We calculated the densities of states near the Fermi level of 18 crystals that contain titanium with PBEsol, using Quantum ESPRESSO 7.5. The table collects the results. The geometries come from an earlier relaxation with PBE, not from the method used for the values. Unlike the other columns, the mean atomic mass is taken from the formula alone.

```
crystal,structure,DOS within 0.2 eV of the Fermi level (states/eV per atom),mean atomic mass (u)
TiTa,CsCl type,2.06,114
TiNbC,P3m1,1.01,51
Ti2CoCu3W2,I4mm,0.84,89
Ti2Cu3IrW2,I4mm,0.75,106
Zr3Ti3In2C2,Pmmm,0.75,67
Ti2NiPt3Si2,Pm,0.68,99
TiCu,P4/nmm,0.62,56
TiIrO4,I-4m2,0.60,51
TiNbCN,P3m1,0.57,42
TiMoN,I-4m2,0.57,53
ZrTi2WSi4,Pm,0.54,60
Ti3AlN4,C2/m,0.39,28
TiSiGe,F222,0.37,50
HfTiSi4,F222,0.35,56
TiSi,Pnma,0.31,38
HfTiCN,P4/mmm,0.31,63
Sc3TiN4,Pm-3m,0.17,30
ZrTiC2,Pmmn,0.15,41
```

Crystals with a higher density of states near the Fermi level mostly have a higher mean atomic mass too. Compare TiNbCN and HfTiCN. The density of states near the Fermi level of TiNbCN is higher, 0.57 states/eV per atom against 0.31 states/eV per atom, but its mean atomic mass is lower: 42 u against 63 u.